Single layers: mean nearest-neighbour distance, ionisation energy and electron affinity

The mean nearest-neighbour distance, ionisation energy and electron affinity given here for 11 single layers were calculated, with r2SCAN+D4 as the method and VASP as the code.

| crystal | mean nearest-neighbour distance (Å) | ionisation energy (eV) | electron affinity (eV) |
|---|---|---|---|
| Sb2S3 | 2.7022 | 5.95 | 5.03 |
| AlSe | 2.4480 | 5.31 | 3.37 |
| SiS2 | 2.3016 | 6.72 | 4.94 |
| Sb2Te3 | 3.0286 | 5.09 | 4.18 |
| BeCl2 | 2.2553 | 8.01 | 1.43 |
| GaSe | 2.4467 | 6.05 | 3.51 |
| GaInSeS | 2.4958 | 6.25 | 4.70 |
| Bi2Te3 | 3.0977 | 5.63 | 4.34 |
| Sb2Se3 | 2.8276 | 5.58 | 4.80 |
| Bi2Sb2Te3Se3 | 2.8965 | 5.44 | 4.54 |
| As | 2.4755 | 5.68 | 3.73 |

The ionisation energy ranges from 5.09 eV for Sb2Te3 to 8.01 eV for BeCl2. In most cases, the crystal with the higher ionisation energy has the smaller mean nearest-neighbour distance. Compare Sb2S3 and AlSe: Sb2S3 has a higher ionisation energy, 5.95 eV against 5.31 eV, and still its mean nearest-neighbour distance of 2.7022 Å is larger than the 2.4480 Å of AlSe. The 3 crystals that contain tellurium have a mean ionisation energy of 5.39 eV, the others one of 6.19 eV. Although the ionisation energy of Bi2Te3 (5.63 eV) is close to that of As (5.68 eV), their mean nearest-neighbour distance differs clearly, 3.0977 Å for Bi2Te3 and 2.4755 Å for As.